Zirconium-doped crystals: density of states near the Fermi level, substitution energy and change in volume per atom

The following table contains density of states near the Fermi level, substitution energy and change in volume per atom for 13 zirconium-doped crystals. The values were calculated with the unnamed plane-wave code at the r2SCAN level.

```
crystal	crystal structure	defect	DOS within 0.4 eV of the Fermi level (states/eV per atom)	substitution energy (eV)	change in volume (%)
HfNbCN	R3m	Zr-doped, cell of 28 atoms	0.286	-1.190	1.069
Ti3AlC2	P6_3/mmc	Zr-doped, cell of 48 atoms	0.297	0.453	1.121
TaNbC2	Cm	Zr-doped, cell of 24 atoms	0.321	-0.845	1.147
Hf8C5	R-3m	Zr-doped, cell of 26 atoms	0.377	0.038	0.321
TiTaSi4	Amm2	Zr-doped, cell of 30 atoms	0.379	-0.004	1.929
Sc4Ir7Si6	Im-3m	Zr-doped, cell of 34 atoms	0.394	0.070	0.195
YSi2	I4_1/amd	Zr-doped, cell of 30 atoms	0.406	1.033	-1.298
YAl2	cubic Laves	Zr-doped, cell of 24 atoms	0.441	0.214	-1.757
Ta4Ru3W	I4/mmm	Zr-doped, cell of 32 atoms	0.765	-0.454	0.564
HfOs2	P6_3/mmc	Zr-doped, cell of 36 atoms	0.826	-0.008	0.114
Ti5Nb	P6/mmm	Zr-doped, cell of 36 atoms	1.151	0.275	1.109
V7Co	Im-3m	Zr-doped, cell of 32 atoms	1.252	1.476	1.979
Pd	fcc	Zr-doped, cell of 27 atoms	1.417	-4.261	1.164
```

For these crystals, the substitution energy cannot be judged from the density of states near the Fermi level, as no clear trend is seen.

The defects are taken as neutral, and their energies refer to atoms exchanged with the pure elements.